## Calculated effective electron mass, effective hole mass and band gap of crystals of three elements

This table holds calculated effective electron mass, effective hole mass and band gap for 12 crystals of three elements. The calculations used PBE+D3(BJ) as implemented in Quantum ESPRESSO 7.5. The crystal structures were relaxed beforehand with PBE.

```
crystal           electron mass (mₑ)  hole mass (mₑ)  band gap (eV)
Si2CO6 (C2)                     0.53           2.748            6.0
LiAlO2 (R-3m)                   0.51           1.834            6.2
Al5P4N (Imm2)                   0.45           0.443            0.6
Na3BrCl2 (P-6m2)                0.39           1.150            3.9
Al2GaN3 (Immm)                  0.37           0.720            2.5
GaBP2 (R3m)                     0.33           0.263            0.5
ZnSiN2 (Pna2_1)                 0.32           1.199            3.2
AlB5P6 (Cm)                     0.32           0.306            1.0
MgZn6O7 (Imm2)                  0.17           0.530            0.9
MgZnSe2 (P3m1)                  0.13           0.345            1.5
MgZnTe2 (P3m1)                  0.11           0.284            1.2
GaInP2 (P3m1)                   0.07           0.181            0.6
```

For Si2CO6 the effective hole mass is 2.748 mₑ, the largest effective hole mass listed. For GaInP2 it is 0.181 mₑ, the smallest effective hole mass listed. Where the band gap is larger, the effective hole mass is usually larger too. MgZnTe2 has a larger band gap than Al5P4N (1.2 eV against 0.6 eV). Its effective hole mass is nevertheless smaller: 0.284 mₑ against 0.443 mₑ. Mean effective hole mass: 1.704 mₑ for the 3 crystals that contain oxygen, 0.543 mₑ for the rest.